Calculated electron affinity, ionisation energy and band gap for films with (11-20) faces that contain oxygen

The table below lists the electron affinity, ionisation energy and band gap of 13 films with (11-20) faces that contain oxygen, calculated with PBEsol in GPAW.

\begin{tabular}{lrrrrr}
\hline
crystal & crystal structure & film & electron affinity (eV) & ionisation energy (eV) & band gap (eV) \\
\hline
AlAgO2(11-20) & R-3m & 4.3 Å & 3.7 & 5.197 & 1.5 \\
Y3Al3S2O7(11-20) & – & 8 Å, S at the surface & 4.4 & 7.420 & 3.0 \\
KScO2(11-20) & R-3m & 8.0 Å & 1.1 & 3.697 & 2.6 \\
Sc2TeSeO(11-20) & R3m & 5.5 Å & 3.8 & 5.084 & 1.3 \\
YCuSO(11-20) & R3m & 11.4 Å & 2.5 & 4.013 & 1.5 \\
LaLuO3(11-20) & P3m1 & 5.6 Å & 1.4 & 3.956 & 2.5 \\
MgTiO3(11-20) & R-3 & 10.1 Å & 3.9 & 6.895 & 3.0 \\
SrCeO3(11-20) & P3m1 & 3.8 Å & 2.5 & 4.492 & 2.0 \\
InCuO2(11-20) & P3m1 & 3.4 Å & 4.3 & 5.111 & 0.8 \\
Mg3Zn5Sn2O10(11-20) & – & 8 Å, Sn at the surface & 3.5 & 5.341 & 1.8 \\
ZrCu2WO6(11-20) & R-3 & 10.4 Å & 4.7 & 5.680 & 0.9 \\
Sr2SO(11-20) & R-3m & 7.8 Å & 1.9 & 4.194 & 2.3 \\
SrMoSnO6(11-20) & P312 & 5.3 Å & 5.6 & 7.159 & 1.6 \\
\hline
\end{tabular}

On the whole, electron affinity increases along with ionisation energy: where the ionisation energy is higher, the electron affinity is usually larger too. A counterexample is given by Mg3Zn5Sn2O10(11-20) and Sc2TeSeO(11-20). Although Mg3Zn5Sn2O10(11-20) has the higher ionisation energy (5.341 eV against 5.084 eV), a smaller electron affinity is obtained for it (3.5 eV against 3.8 eV). In terms of electron affinity, SrMoSnO6(11-20) comes out on top with 5.6 eV, and KScO2(11-20) at the bottom with 1.1 eV.